### Table: surface energy and density of states near the Fermi level for films that contain titanium

Below are 11 films that contain titanium with their surface energy and density of states near the Fermi level, as calculated in VASP with PBEsol.

| crystal | crystal structure | film | surface energy (J/m²) | DOS within 0.2 eV of the Fermi level (states/eV per atom) |
|---|---|---|---|---|
| TiRuO4(110) | I4_1md | 6.9 Å | 1.400 | 0.772 |
| TiVC2(110) | P4/mmm | 6.3 Å | 1.543 | 0.281 |
| ZrTiN2(010) | C2/m | 14.0 Å | 2.718 | 0.390 |
| HfTi(010) | Cm | 9.2 Å | 1.986 | 1.130 |
| Hf2TiC3(010) | Cmmm | 20.3 Å | 1.924 | 0.134 |
| HfTiN(010) | Cmmm | 11.2 Å | 2.848 | 0.819 |
| TiWO4(100) | Cmmm | 13.3 Å | 0.969 | 0.493 |
| TiW(001) | P2_1/m | 10.3 Å | 2.521 | 1.405 |
| TiNbO4(100) | Cmmm | 13.2 Å | 0.744 | 0.484 |
| ZrTiC2(11-20) | R-3m | 9.6 Å | 3.540 | 0.368 |
| HfTiSi4(001) | P2/c | 6.3 Å | 2.324 | 0.437 |

Sorting by density of states near the Fermi level does not bring the surface energy into any recognisable order. If we split the table, the 3 crystals that contain oxygen average 1.038 J/m² in surface energy, and the remaining ones 2.425 J/m².